## Computed band gaps of crystals of space group P4/nmm

For 9 crystals of space group P4/nmm, the band gaps given here were computed at the HSE03 level using VASP. Before these calculations, all structures were relaxed with PBEsol. The mean atomic mass column follows from the formula of each crystal and is included for reference.

| crystal | band gap (eV) | mean atomic mass (u) |
|---|---|---|
| VPO5 | 2.74 | 23.1 |
| WO3 | 1.27 | 58.0 |
| BaSrZrHfO6 | 4.68 | 59.1 |
| LaCuSeO | 2.49 | 74.4 |
| KAgTe | 1.44 | 91.5 |
| WSe3 | 0.00 | 105.2 |
| PrSbTe | 0.00 | 130.1 |
| MnCdBi2 | 0.00 | 146.3 |
| PrTaTe | 0.00 | 149.8 |

Taken as a whole, the entries with a larger band gap show a lower mean atomic mass in most cases. LaCuSeO and WO3 run counter to this tendency. LaCuSeO has the larger band gap of the two, 2.49 eV against 1.27 eV, but a higher mean atomic mass, 74.4 u against 58.0 u. Averaged over the 4 crystals that contain oxygen, the band gap is 2.79 eV. The remaining crystals average 0.29 eV.